Point defects in crystals that contain sulfur and their calculated maximum gap near the Fermi level, distance to the site's neighbours and change in volume per atom

Calculations with r2SCAN in VASP 6.6.1 have given us the maximum gap near the Fermi level, distance to the site's neighbours and change in volume per atom of 6 point defects in crystals that contain sulfur, which are set out in the table below.

| crystal | crystal structure | defect | max. gap near the Fermi level (eV) | mean distance to neighbours (Å) | change in volume (%) |
|---|---|---|---|---|---|
| Zn3HgSe2S2 | Pmm2 | Te-doped, cell of 32 atoms | 1.079 | 2.6012 | 2.45 |
| CoSbS | P2_13 | 25% Ni | 0.555 | 2.4663 | 1.31 |
| RuS2 | Pa-3 | Se-doped, cell of 24 atoms | 0.844 | 2.3794 | 1.24 |
| ZnS | P6_3mc | Ag-doped, cell of 36 atoms | 2.337 | 2.4724 | 0.86 |
| MgS | wurtzite | 2.78% As | 2.459 | 2.5950 | 0.62 |
| PtS | P4_2/mmc | 25% P | 0.825 | 2.2973 | 0.13 |

The largest maximum gap near the Fermi level in the table belongs to MgS with 2.78% As (2.459 eV), and the smallest to CoSbS with 25% Ni (0.555 eV). On the whole, crystals with a larger maximum gap near the Fermi level also tend to have a larger distance to the site's neighbours, although the trend is not without exceptions. Against this trend, Se-doped RuS2 combines a larger maximum gap near the Fermi level than CoSbS with 25% Ni (0.844 eV versus 0.555 eV) with a distance to the site's neighbours that is smaller (2.3794 Å versus 2.4663 Å).